Crystals that contain phosphorus: minimum optical phonon frequency and formation energy

Using SevenNet and SevenNet-0, the minimum optical phonon frequency and formation energy were calculated for 13 crystals that contain phosphorus, as listed in the table below.

<table>
<tr><th>crystal</th><th>min. optical phonon at Γ (cm⁻¹)</th><th>formation energy (eV/atom)</th></tr>
<tr><td>Pb2P2O7 (Fd-3m)</td><td>-456.4</td><td>-1.0999</td></tr>
<tr><td>AlGa5As5P (P3m1)</td><td>36.2</td><td>-0.3826</td></tr>
<tr><td>Al3InSb2P2 (R3m)</td><td>38.7</td><td>-0.2769</td></tr>
<tr><td>La4PClO4 (C2/m)</td><td>39.0</td><td>-2.9778</td></tr>
<tr><td>GaInSbP (Pmm2)</td><td>63.2</td><td>-0.1646</td></tr>
<tr><td>In6AsP5 (R3)</td><td>63.6</td><td>-0.2142</td></tr>
<tr><td>LaErAsP (R3m)</td><td>71.7</td><td>-1.5594</td></tr>
<tr><td>AlGa3As2P2 (Cm)</td><td>71.9</td><td>-0.4338</td></tr>
<tr><td>Nb2AsP (Imm2)</td><td>73.0</td><td>-0.7844</td></tr>
<tr><td>Al3AsP2 (P3m1)</td><td>84.1</td><td>-0.5938</td></tr>
<tr><td>InBP2 (P3m1)</td><td>98.9</td><td>0.1276</td></tr>
<tr><td>GaBP2 (P3m1)</td><td>139.0</td><td>-0.1868</td></tr>
<tr><td>CaMnFeP2 (I-4m2)</td><td>158.3</td><td>-0.8318</td></tr>
</table>

No clear link between the formation energy and the minimum optical phonon frequency shows up in these results. Looking at the formation energy, La4PClO4 is at the low end of the table with -2.9778 eV/atom and InBP2 at the high end with 0.1276 eV/atom.

Negative entries in the phonon table are how imaginary frequencies are written here. Where one appears, the structure is not stable as given. Calculations of this kind do not show whether all of these crystals can actually be made, and some of them exist only on paper.